### Table of longitudinal speed of sound and Debye temperature for crystals of space group P-4

Using UPET at the PET-MAD-S 1.6 level, the longitudinal speed of sound and Debye temperature were obtained for 10 crystals of space group P-4. They are listed below. The mean atomic mass needs no calculation beyond the formula itself.

| crystal | mean atomic mass (u) | longitudinal speed of sound (km/s) | elastic Debye temperature (K) |
|---|---|---|---|
| CdPbAsP | 106 | 3.6 | 202 |
| ZnSnSbAs | 95 | 4.0 | 243 |
| TlCuSeS | 95 | 3.7 | 206 |
| InCuSeS | 72 | 4.2 | 242 |
| GaCuSeS | 61 | 4.7 | 305 |
| AlGa3In4N8 | 50 | 6.5 | 499 |
| AlCuSeS | 50 | 5.2 | 335 |
| Y4AlGa3N8 | 44 | 6.5 | 456 |
| Na3LiGa4S8 | 38 | 4.4 | 247 |
| Sc4AlGa3N8 | 33 | 7.6 | 545 |

The extremes of longitudinal speed of sound are Sc4AlGa3N8 with 7.6 km/s and CdPbAsP with 3.6 km/s. The longitudinal speed of sound and the Debye temperature tend to rise together. The tendency does not hold for InCuSeS and ZnSnSbAs. Although InCuSeS has the higher longitudinal speed of sound of the two (4.2 km/s, 4.0 km/s), its Debye temperature of 242 K is lower than the 243 K of ZnSnSbAs. Along AlCuSeS 5.2 km/s, GaCuSeS 4.7 km/s, InCuSeS 4.2 km/s, TlCuSeS 3.7 km/s, where one element moves down its group, the longitudinal speed of sound falls throughout.